The table below lists the volume per atom and maximum atomic spin moment of 11 crystals of three elements, all calculated with PBEsol in VASP.

| crystal | structure | volume per atom (Å³) | max. spin moment of an atom (μB) |
|---|---|---|---|
| MnGa2Hg2 | Fmmm | 19.709 | 1.4 |
| GdScFe4 | F-43m | 14.211 | 6.6 |
| RbFeF3 | cubic perovskite | 14.135 | 3.5 |
| Co2RhIr | P2/m | 12.730 | 1.8 |
| CrMoO6 | P4/mmm | 12.635 | 0.2 |
| Nb2CoO6 | P4_2/mnm | 11.178 | 2.5 |
| Fe2CoCu | P4/mmm | 11.006 | 2.5 |
| Fe2Co3Ni3 | P4mm | 10.558 | 2.7 |
| VMoN2 | P4/mmm | 9.248 | 0.3 |
| MnHO2 | Pmn2_1 | 8.143 | 3.7 |
| Fe3CoB4 | Pc | 7.755 | 1.4 |

Knowing the volume per atom of a crystal here tells us little about its maximum atomic spin moment. Of the crystals listed, MnGa2Hg2 has the largest volume per atom (19.709 Å³) and Fe3CoB4 the smallest (7.755 Å³). The volume per atom hardly separates GdScFe4 (14.211 Å³) from RbFeF3 (14.135 Å³). The maximum atomic spin moment, by contrast, does: 6.6 μB against 3.5 μB.